## Elastic constant C11, elastic constant C33, Poisson's ratio and elastic constant C44 of crystals of three elements

This table contains 8 crystals of three elements with their elastic constant C11, elastic constant C33, Poisson's ratio and elastic constant C44, calculated with optB86b-vdW in VASP.

| crystal | structure | C11 (GPa) | C33 (GPa) | Poisson's ratio | C44 (GPa) |
|---|---|---|---|---|---|
| ZrTaC2 | P4/mmm | 531.56 | 639.76 | 0.21 | 181 |
| TaMoC2 | P4/mmm | 601.70 | 699.16 | 0.25 | 158 |
| Sc2AlN3 | P-3m1 | 442.41 | 478.06 | 0.22 | 145 |
| YScN2 | P4/mmm | 366.76 | 372.86 | 0.20 | 139 |
| Sc2InN3 | P-3m1 | 390.92 | 375.77 | 0.24 | 101 |
| GaAgTe2 | P-4m2 | 64.75 | 61.15 | 0.36 | 20 |
| GaAgSe2 | P-4m2 | 82.69 | 81.61 | 0.37 | 19 |
| HgGeS | P3m1 | 53.34 | 24.14 | 0.37 | 2 |

The ranking by elastic constant C11 and the ranking by elastic constant C33 are identical for all entries. The largest value of elastic constant C11 belongs to TaMoC2 (601.70 GPa), the smallest to HgGeS (53.34 GPa).